Results for crystals that contain scandium: electronic permittivity, band gap and static permittivity

Calculations with PBEsol in VASP give the electronic permittivity, band gap and static permittivity of 6 crystals that contain scandium. The table collects the results. The mean atomic mass depends only on the formula. It is therefore not an outcome of the calculations.

| crystal | structure | electronic relative permittivity | mean atomic mass (u) | band gap (eV) | static relative permittivity |
|---|---|---|---|---|---|
| Sc2O3 | P6/mmm | 4.1 | 28 | 1.312 | 13.52 |
| Sc2TiSnO7 | Cm | 4.2 | 33 | 4.080 | 12.14 |
| Y2ScCu2AgO6 | C2 | 5.4 | 46 | 2.498 | 12.22 |
| ScAlCu2O4 | P-3m1 | 5.9 | 33 | 1.889 | 11.45 |
| Ca2ScVO6 | I4/m | 6.8 | 27 | 1.600 | 260.72 |
| ScAuS2 | R-3m | 8.5 | 77 | 0.900 | 13.93 |

At the top of the range lies Sc2TiSnO7, with a band gap of 4.080 eV. At the bottom lies ScAuS2, with 0.900 eV. Crystals with a larger band gap tend to have a lower static permittivity. The rule is not strict. Compare Sc2TiSnO7 and ScAlCu2O4. The band gap of Sc2TiSnO7 is larger, at 4.080 eV against 1.889 eV. Yet its static permittivity is higher: 12.14 against 11.45.

We should keep in mind that PBEsol usually underestimates band gaps compared with measurement.